### Comparing density of states near the Fermi level, product of resistivity and mean free path and Drude plasma energy across crystals of three elements

We used VASP with r2SCAN to calculate the density of states near the Fermi level, product of resistivity and mean free path and Drude plasma energy of 8 crystals of three elements. The table shows what came out. Before these calculations, the crystal structures had been relaxed with PBEsol. The mean atomic mass column is simply worked out from each formula.

| crystal | DOS within 0.2 eV of the Fermi level (states/eV per atom) | resistivity × mean free path (×10⁻¹⁶ Ω m²) | Drude plasma energy (eV) | mean atomic mass (u) |
|---|---|---|---|---|
| MgNi3C (Pm-3m) | 0.84 | 10.86 | 3.5 | 42.48 |
| TaNbSi2 (Heusler) | 0.74 | 7.41 | 6.2 | 82.51 |
| WMoGe (I-4m2) | 0.68 | 11.02 | 5.0 | 117.47 |
| In2CoCu (Heusler) | 0.56 | 8.87 | 5.8 | 88.03 |
| TaNbMo2 (Heusler) | 0.56 | 6.65 | 8.3 | 116.44 |
| TaVC2 (P-6m2) | 0.54 | 8.51 | 5.5 | 63.98 |
| Al2CoCu (Heusler) | 0.51 | 7.88 | 6.3 | 44.11 |
| WMoC (I-4m2) | 0.38 | 12.03 | 4.7 | 97.27 |

In general, the product of resistivity and mean free path goes down as the Drude plasma energy goes up, although not in every case. One case that goes against this is WMoGe compared with MgNi3C. With a Drude plasma energy of 5.0 eV against 3.5 eV, WMoGe has the higher Drude plasma energy, but its product of resistivity and mean free path of 11.02 ×10⁻¹⁶ Ω m² is larger than the 10.86 ×10⁻¹⁶ Ω m² of MgNi3C. For the 3 crystals in the table that contain carbon, the mean Drude plasma energy comes to 4.6 eV. For all the others it is 6.3 eV. The highest Drude plasma energy we found belongs to TaNbMo2, at 8.3 eV. The lowest belongs to MgNi3C, at 3.5 eV.